We calculated the mean nearest-neighbour distance, maximum zone-centre phonon frequency without LO shift and minimum optical phonon frequency of 15 crystals that contain tin with HSE06, using the unnamed code, and collected the results in the table below.

```
crystal                    mean nearest-neighbour distance (Å)  max. phonon at Γ, no LO shift (cm⁻¹)  min. optical phonon at Γ (cm⁻¹)
SiGeSn2O8 (I-4m2)                                         1.75                                   973                            110.6
CoSnO3 (R-3)                                              2.03                                   643                            137.2
MnSnO3 (R-3)                                              2.06                                   631                            137.1
BaSnO3 (cubic perovskite)                                 2.23                                   621                            126.1
GeSnS4 (I-4)                                              2.25                                   400                             83.7
GeSnSe4 (I-4)                                             2.39                                   290                             48.4
ZnSnAsP (R3m)                                             2.47                                   337                             59.3
InNiSn (I4/mmm)                                           2.70                                   190                             65.4
Fe2PtSn (F-43m)                                           2.70                                   176                           -143.7
Cu2Sn3 (P-3m1)                                            2.73                                   152                             52.5
NiPd2Sn (P4/mmm)                                          2.76                                   217                            108.1
AgPd2Sn (P4/mmm)                                          2.80                                   188                             68.3
CdSnS2 (P4/mmm)                                           2.81                                   181                            -32.2
In7Au4Sn (P-43m)                                          2.85                                   146                             54.3
BaSn2 (CdI2 type)                                         3.13                                   160                             85.2
```

The extremes of the mean nearest-neighbour distance were 3.13 Å for BaSn2 and 1.75 Å for SiGeSn2O8. The mean nearest-neighbour distance tended to fall as the maximum zone-centre phonon frequency without LO shift rose. The tendency did not hold for CdSnS2 compared with Cu2Sn3: with a higher maximum zone-centre phonon frequency without LO shift (181 cm⁻¹ against 152 cm⁻¹), CdSnS2 had a larger mean nearest-neighbour distance, 2.81 Å against 2.73 Å. The trend was likewise not followed by NiPd2Sn relative to Fe2PtSn. The maximum zone-centre phonon frequency without LO shift was 217 cm⁻¹ for NiPd2Sn and 176 cm⁻¹ for Fe2PtSn, while the mean nearest-neighbour distance was 2.76 Å for NiPd2Sn and 2.70 Å for Fe2PtSn, so a higher maximum zone-centre phonon frequency without LO shift was paired with a mean nearest-neighbour distance that was larger.

The table reported imaginary phonon frequencies as negative numbers. Any such entry meant that the structure was not stable in the given form.